Calculated mean nearest-neighbour distance and density of crystals that contain arsenic

The table below lists the mean nearest-neighbour distance and density of 7 crystals that contain arsenic, calculated at the r2SCAN level with GPAW.

```
crystal    structure  mean nearest-neighbour distance (Å)  density (g/cm³)
TaAs        wurtzite                                2.512           10.198
TaNbAs4         P2/m                                2.605            8.748
In3As2N         Imm2                                2.335            6.019
B2SbAs            Pm                                2.117            5.730
Ga2InAs3        P3m1                                2.498            5.369
AlIn2BAs4       Pmm2                                2.332            5.150
B4As3N         P-43m                                1.849            5.075
```

Of the crystals listed, TaAs has the highest density (10.198 g/cm³) and B4As3N the lowest (5.075 g/cm³). A larger mean nearest-neighbour distance tends to go with a higher density, although not in every case.

Compare TaNbAs4 with TaAs: mean nearest-neighbour distance 2.605 Å against 2.512 Å, density 8.748 g/cm³ against 10.198 g/cm³. Here the larger mean nearest-neighbour distance comes with a lower density, contrary to the tendency. Although the mean nearest-neighbour distance of TaAs (2.512 Å) is close to that of Ga2InAs3 (2.498 Å), their densities differ markedly: 10.198 g/cm³ against 5.369 g/cm³.